The table below lists the volume per atom, lattice parameter c and longitudinal speed of sound of 7 crystals of space group R3c, which I calculated with LDA in CP2K. As a rule, LDA underestimates volumes a little, so the densities it gives are a little high.

```
crystal  volume per atom (Å³)   c (Å)  longitudinal speed of sound (km/s)
ScAlO3                    9.4  12.967                                 9.0
AlInO3                   10.0  13.190                                 7.2
ScInO3                   11.9  14.283                                 7.0
AlGaS3                   17.1  16.302                                 6.7
YGaO3                    11.0  13.192                                 6.4
YInO3                    13.2  14.579                                 6.2
GaInS3                   19.5  16.882                                 5.0
```

Where the longitudinal speed of sound is higher, the volume per atom is mostly smaller. I would point to ScInO3 and YGaO3 as a case that goes against this. Although ScInO3 has the higher longitudinal speed of sound (7.0 km/s, compared with 6.4 km/s), its volume per atom (11.9 Å³) is larger than that of YGaO3 (11.0 Å³). The mean longitudinal speed of sound is 7.6 km/s for the 3 crystals that contain aluminium and 6.2 km/s for all others.